## Table of change in volume per atom and distance to the site's neighbours for cadmium-doped crystals

The change in volume per atom and distance to the site's neighbours given here for 8 cadmium-doped crystals came from HSE06 calculations run in the unnamed code.

```
crystal  crystal structure                      defect  change in volume (%)  mean distance to neighbours (Å)
WN                 WC type  Cd-doped, cell of 36 atoms                 2.113                           2.3337
CuPd             CsCl type  Cd-doped, cell of 32 atoms                 1.612                           2.6795
SnO2                  Pbcn  Cd-doped, cell of 24 atoms                 1.560                           2.1551
Ge                 diamond  Cd-doped, cell of 32 atoms                 1.520                           2.5758
NiSi2             fluorite  Cd-doped, cell of 48 atoms                 1.233                           2.5153
MgSe           zinc blende  Cd-doped, cell of 54 atoms                 0.346                           2.6504
InAs              wurtzite  Cd-doped, cell of 36 atoms                -0.074                           2.6418
CaF2              fluorite  Cd-doped, cell of 48 atoms                -0.157                           2.3586
```

In this set, the distance to the site's neighbours did not follow the change in volume per atom in any clear way. The change in volume per atom was largest for Cd-doped WN and smallest for Cd-doped CaF2, with values of 2.113 % and -0.157 %.